**Calculated maximum zone-centre phonon frequency without LO shift and mean nearest-neighbour distance of crystals of four elements**

This table contains 13 crystals of four elements. Their maximum zone-centre phonon frequency without LO shift and mean nearest-neighbour distance were computed in CP2K with LDA.

\begin{tabular}{lrrr}
\hline
crystal & structure & max. phonon at Γ, no LO shift (cm⁻¹) & mean nearest-neighbour distance (Å) \\
\hline
CdSn2PbS4 & C2/m & 241 & 2.759 \\
GeSnTeSe & R3m & 173 & 2.823 \\
AlInSbAs & Pmm2 & 332 & 2.562 \\
SnPbCS & P3m1 & 660 & 2.347 \\
AlGaInN3 & P3m1 & 772 & 1.938 \\
AlGaCu2Te4 & I-4 & 308 & 2.560 \\
CuBiAsCl & P3m1 & 271 & 2.416 \\
CdSnSeS & R3m & 195 & 2.781 \\
Hg4TeSeS2 & P3m1 & 265 & 2.574 \\
Ga3InTe2Se2 & P3m1 & 291 & 2.549 \\
CdPbSeS & Pmm2 & 244 & 2.621 \\
ZnSnTeSe & P4/mmm & 130 & 2.853 \\
AlGaB2P4 & P-42m & 684 & 2.093 \\
\hline
\end{tabular}

For ZnSnTeSe a mean nearest-neighbour distance of 2.853 Å was obtained, the largest in the set, and for AlGaInN3 one of 1.938 Å, the smallest. A tendency is seen for the maximum zone-centre phonon frequency without LO shift to fall as the mean nearest-neighbour distance rises: a larger mean nearest-neighbour distance mostly goes with a lower maximum zone-centre phonon frequency without LO shift. An exception is found in AlInSbAs and CuBiAsCl: the mean nearest-neighbour distance of AlInSbAs is larger (2.562 Å against 2.416 Å), yet its maximum zone-centre phonon frequency without LO shift is higher (332 cm⁻¹ against 271 cm⁻¹).